Computed values of volume per atom and density for elemental crystals

Listed below are the calculated volume per atom and density of 13 elemental crystals. All values come from PBEsol+D3(BJ) calculations carried out in the unnamed plane-wave code.

| crystal | volume per atom (Å³) | density (g/cm³) |
|---|---|---|
| Ge (diamond) | 22.2 | 5.4 |
| C (C2/m) | 8.9 | 2.2 |
| C (P-1) | 8.9 | 2.2 |
| Si (I4_1/amd) | 14.5 | 3.2 |
| I (Fmmm) | 34.0 | 6.2 |
| C (R-3m) | 8.6 | 2.3 |
| Si (diamond) | 19.6 | 2.4 |
| Cu (Cmcm) | 11.3 | 9.3 |
| Be (bcc) | 7.4 | 2.0 |
| P (Cmce) | 15.9 | 3.2 |
| Pt (fcc) | 14.6 | 22.1 |
| C (P6/mmm) | 9.2 | 2.2 |
| Se (P3_121) | 22.4 | 5.9 |

The table shows a tendency for the density to be higher in crystals whose volume per atom is larger. The tendency does not hold for every pair. For Si (diamond), the volume per atom is larger than for Cu (19.6 Å³ and 11.3 Å³), but the density is lower (2.4 g/cm³ and 9.3 g/cm³).

The density is the mean atomic mass divided by the volume per atom. With the mass in u and the volume in Å³, multiplying by 1.6605 gives the density in g/cm³. For Si (I4_1/amd) and Pt, the volume per atom is nearly equal (14.5 Å³ and 14.6 Å³), while the density differs markedly (3.2 g/cm³ and 22.1 g/cm³). Among these crystals, the density of Pt is the highest, at 22.1 g/cm³. That of Be is the lowest, at 2.0 g/cm³.